The table below lists the band gap, ionisation energy and mean nearest-neighbour distance of 11 films with (110) faces, all calculated with LDA in GPAW 26.7.0.

| crystal | crystal structure | film | band gap (eV) | ionisation energy (eV) | mean nearest-neighbour distance (Å) |
|---|---|---|---|---|---|
| SiO2(110) | C222_1 | 4.3 Å | 5.5 | 8.63 | 1.63 |
| ZrSiO4(110) | I4_1/amd | 4.6 Å | 4.0 | 8.06 | 1.72 |
| SrF2(110) | fluorite | 10.0 Å | 5.7 | 6.76 | 2.41 |
| AgGaS2(110) | I-42d | 4.0 Å | 2.4 | 6.49 | 2.27 |
| RbKCl2(110) | P4/mmm | 6.3 Å | 4.8 | 6.23 | 3.05 |
| CuPN2(110) | I-42d | 4.6 Å | 1.6 | 5.95 | 1.66 |
| AlP(110) | zinc blende | 7.7 Å | 1.3 | 5.92 | 2.32 |
| CsCl(110) | CsCl type | 8.4 Å | 4.4 | 5.63 | 3.41 |
| InAlN2(110) | I-42d | 9.9 Å | 1.1 | 5.59 | 1.91 |
| ZrO2(110) | I4_1/amd | 4.2 Å | 2.7 | 5.53 | 1.94 |
| K2Se3(110) | Cmc2_1 | 12.0 Å | 0.9 | 4.42 | 2.71 |

Looking at band gap alone, SrF2(110) leads with 5.7 eV, and K2Se3(110) trails with 0.9 eV. As a rule, band gap and ionisation energy rise together in this table. CsCl(110) and AgGaS2(110) go against this tendency. CsCl(110) has the larger band gap (4.4 eV against 2.4 eV), yet its ionisation energy is lower than that of AgGaS2(110): 5.63 eV compared with 6.49 eV.